Calculated band gap and energy above the bulk for sheets that contain molybdenum

The table lists the band gap and energy above the bulk of 10 sheets that contain molybdenum, calculated with PBE+D3(BJ) in GPAW 26.7.0.

| crystal | form | band gap (eV) | energy above the bulk (J/m²) |
|---|---|---|---|
| MoAsBr | 4 layers | 0.000 | 1.0 |
| TaMoSe2S2 | 2 layers | 0.000 | 0.6 |
| TiWMo2Te8 | single layer | 0.000 | 0.7 |
| V2WMoO10 | single layer | 0.288 | 0.6 |
| Mo3TeSe4S | 2 layers | 0.973 | 0.6 |
| WMo2Se2S4 | 2 layers | 1.202 | 0.6 |
| Mo3Te2S4 | single layer | 1.443 | 0.6 |
| WMo3Se4S4 | single layer | 1.620 | 0.6 |
| WMo3S8 | single layer | 1.772 | 0.5 |
| ZrMoTeO8 | 2 layers | 3.181 | 0.5 |

The band gap and the energy above the bulk mostly move in opposite directions across the table.